Calculated maximum gap near the Fermi level, change in volume per atom and distance to the site's neighbours of point defects in crystals that contain phosphorus

For each of 11 point defects in crystals that contain phosphorus, the table gives maximum gap near the Fermi level, change in volume per atom and distance to the site's neighbours. Values are results of PBE+D3(BJ) calculations carried out with CP2K.

\begin{tabular}{lrrrrr}
\hline
crystal & crystal structure & defect & max. gap near the Fermi level (eV) & change in volume (\%) & mean distance to neighbours (Å) \\
\hline
Al4AsP3 & R3m & S-doped, cell of 32 atoms & 1.43 & -1.31 & 2.43 \\
GaP & I-4m2 & 25\% Zn, +1.5\% biaxial strain in the (001) plane & 1.35 & -0.90 & 2.35 \\
GaIn3AsP3 & Pmm2 & 16.7\% Cd & 0.32 & -0.54 & 2.56 \\
Al2SbP & P-4m2 & Te-doped, cell of 32 atoms & 0.47 & -0.40 & 2.71 \\
AlP & zinc blende & Zn-doped, cell of 32 atoms & 1.60 & -0.12 & 2.36 \\
In4AsP3 & Amm2 & S-doped, cell of 32 atoms & 0.23 & 0.33 & 2.63 \\
Al3AsP2 & C222 & 12.5\% Se & 1.26 & 0.56 & 2.52 \\
AlInAsP & Pmm2 & 25\% S, −1.5\% biaxial strain in the (001) plane & 0.47 & 0.89 & 2.54 \\
AlGaInP3 & P3m1 & Cd-doped, cell of 36 atoms & 1.06 & 0.94 & 2.55 \\
Ga2In3As2P3 & Cm & S-doped, cell of 30 atoms & 0.23 & 1.35 & 2.59 \\
AlInP2 & R3m & 14.3\% Sn & 1.07 & 2.37 & 2.65 \\
\hline
\end{tabular}

Averaged over the 6 crystals that contain indium, the maximum gap near the Fermi level is 0.56 eV, against 1.22 eV for the remaining crystals. There is a tendency for the distance to the site's neighbours to be smaller in crystals whose maximum gap near the Fermi level is larger, with some exceptions. The tendency does not hold for Te-doped Al2SbP compared with S-doped Ga2In3As2P3. With a larger maximum gap near the Fermi level (0.47 eV, against 0.23 eV for S-doped Ga2In3As2P3), Te-doped Al2SbP has a larger distance to the site's neighbours, 2.71 Å against 2.59 Å.